CP2K calculations with PBE+D3(BJ) gave the mean nearest-neighbour distance and density of the 6 crystals of space group Pm-3m tabulated below.

\begin{tabular}{lrr}
\hline
crystal & mean nearest-neighbour distance (Å) & density (g/cm³) \\
\hline
Bi & 3.2475 & 10.1 \\
Zn3SbN & 2.3062 & 7.1 \\
As & 2.6998 & 6.3 \\
Ba3SbN & 2.9957 & 5.4 \\
K3AuO & 2.8227 & 3.9 \\
K3TeH & 2.8558 & 2.8 \\
\hline
\end{tabular}

The density and the mean nearest-neighbour distance show no clear relation in this table. Of these crystals, Bi has the largest mean nearest-neighbour distance, at 3.2475 Å, and Zn3SbN the smallest mean nearest-neighbour distance, at 2.3062 Å.